# Crystals that contain antimony, computed shear modulus and longitudinal speed of sound

The table holds calculated shear modulus and longitudinal speed of sound of 17 crystals that contain antimony. Method: SevenNet-0. Program: SevenNet.

```
crystal                shear modulus (GPa)  longitudinal speed of sound (km/s)
In7Au4Sb (R3m)                        6.01                                2.42
InBSbAs (Pm)                          9.44                                2.44
Pb2SbF (P4/mmm)                      12.33                                2.78
GaInSb2 (Ima2)                       12.97                                3.17
In4Sb2AsP (Pm)                       11.83                                3.21
In3SbAs2 (P3m1)                      13.44                                3.27
AlIn5Sb6 (Cm)                        12.72                                3.29
ZnSnSbAs (I2_12_12_1)                12.83                                3.43
GaSb (zinc blende)                   16.15                                3.44
Al2GaInSb4 (I-42m)                   14.57                                3.62
Al2Ga3Sb4As (Cm)                     18.15                                3.85
Al3In3Sb2As3P (P31m)                 19.35                                4.15
Ca8BiSb3O2 (Amm2)                    22.19                                4.21
ScNiSb (half-Heusler)                31.24                                4.60
PbSb2O6 (P-31m)                      40.37                                4.62
SiSbAsO7 (P6_3)                      28.89                                4.99
Na2NbSbO6 (R-3)                      71.32                                6.85
```

Sorted by longitudinal speed of sound, the crystals show a mostly rising shear modulus. A crystal with a higher longitudinal speed of sound usually has a higher shear modulus. Compare AlIn5Sb6 and GaInSb2. For AlIn5Sb6, the longitudinal speed of sound is 3.29 km/s, for GaInSb2 it is 3.17 km/s. So the longitudinal speed of sound of AlIn5Sb6 is higher. But the shear modulus of AlIn5Sb6, 12.72 GPa, is lower than that of GaInSb2, 12.97 GPa.